### Table of formation energy, mean nearest-neighbour distance, density and band gap for crystals that contain sulfur

Calculated values of formation energy, mean nearest-neighbour distance, density and band gap are given below for 17 crystals that contain sulfur. All calculations were performed with r2SCAN in VASP.

| crystal | structure | formation energy (eV/atom) | mean nearest-neighbour distance (Å) | density (g/cm³) | band gap (eV) |
|---|---|---|---|---|---|
| Mg5Se2S3 | I-4m2 | -1.57 | 2.49 | 2.6 | 3.6 |
| BeS | rock salt | -0.61 | 2.32 | 2.7 | 1.3 |
| RbKS | P4/nmm | -1.21 | 3.17 | 2.6 | 2.7 |
| KCrS2 | R-3m | -1.25 | 2.62 | 3.2 | 1.8 |
| NbS | rock salt | -0.61 | 2.52 | 6.5 | 0.0 |
| NiS | NiAs type | -0.37 | 2.36 | 5.7 | 0.0 |
| Pt5S4 | P2_1/c | -0.42 | 2.36 | 12.1 | 0.0 |
| MgCdHg2S4 | Pmm2 | -0.70 | 2.50 | 5.5 | 1.0 |
| Y2GaInS6 | P-6m2 | -1.49 | 2.53 | 3.9 | 0.7 |
| Ca2SeS | P-6m2 | -2.22 | 2.84 | 2.6 | 3.1 |
| Zn2CdSe2S | P1 | -0.83 | 2.42 | 5.1 | 1.7 |
| Cd8TeSe4S3 | P3m1 | -0.73 | 2.60 | 5.3 | 1.2 |
| NaAu3S2 | C2/m | -0.31 | 2.41 | 8.0 | 1.4 |
| In2GeS4 | I-4m2 | -0.46 | 2.55 | 4.7 | 0.0 |
| Mg5HgSe2S4 | P3m1 | -1.35 | 2.48 | 3.5 | 1.7 |
| Mg3Al2S6 | R3 | -1.46 | 2.29 | 2.1 | 3.7 |
| Hg6Te5S | P-4m2 | -0.18 | 2.79 | 7.7 | 0.0 |

- In general, the formation energy is higher where the density is higher.
- Not all crystals follow this pattern. For Y2GaInS6, the density is 3.9 g/cm³ and thus higher than the 2.6 g/cm³ of RbKS, while the formation energy of Y2GaInS6 (-1.49 eV/atom) is lower than that of RbKS (-1.21 eV/atom).
- The density is highest for Pt5S4 and lowest for Mg3Al2S6, with values of 12.1 g/cm³ and 2.1 g/cm³ respectively.